**Computed formation energy and maximum atomic spin moment for crystals of space group Cmmm that contain oxygen**

In this section I turn to 8 crystals of space group Cmmm that contain oxygen. Their formation energy and maximum atomic spin moment, as listed below, come from calculations with PBEsol that I carried out in VASP.

| crystal | formation energy (eV/atom) | max. spin moment of an atom (μB) |
|---|---|---|
| HfTi2TaO8 | -3.165 | 0.4 |
| HfTi2NbO8 | -3.127 | 0.2 |
| HfTi2VO8 | -3.054 | 0.9 |
| Ti3VO8 | -2.951 | 0.8 |
| Ba4TiRuO8 | -2.665 | 1.3 |
| TaV3O8 | -2.594 | 1.4 |
| VW3O8 | -2.131 | 0.9 |
| NbFeSe2O2 | -1.174 | 3.0 |

No crystal in the table exceeds NbFeSe2O2 in maximum atomic spin moment (3.0 μB), and none falls below HfTi2NbO8 (0.2 μB). There is a tendency, though not a strict one, for the maximum atomic spin moment to increase with the formation energy.

A counterexample: VW3O8 (formation energy -2.131 eV/atom, maximum atomic spin moment 0.9 μB) and Ba4TiRuO8 (formation energy -2.665 eV/atom, maximum atomic spin moment 1.3 μB). The formation energy of VW3O8 is higher, yet its maximum atomic spin moment is smaller. Among the crystals that contain titanium, of which there are 5, the maximum atomic spin moment averages 0.7 μB, while among the rest it averages 1.8 μB. Stepping down the group in HfTi2VO8 0.9 μB, HfTi2NbO8 0.2 μB, HfTi2TaO8 0.4 μB does not change the maximum atomic spin moment in a uniform direction.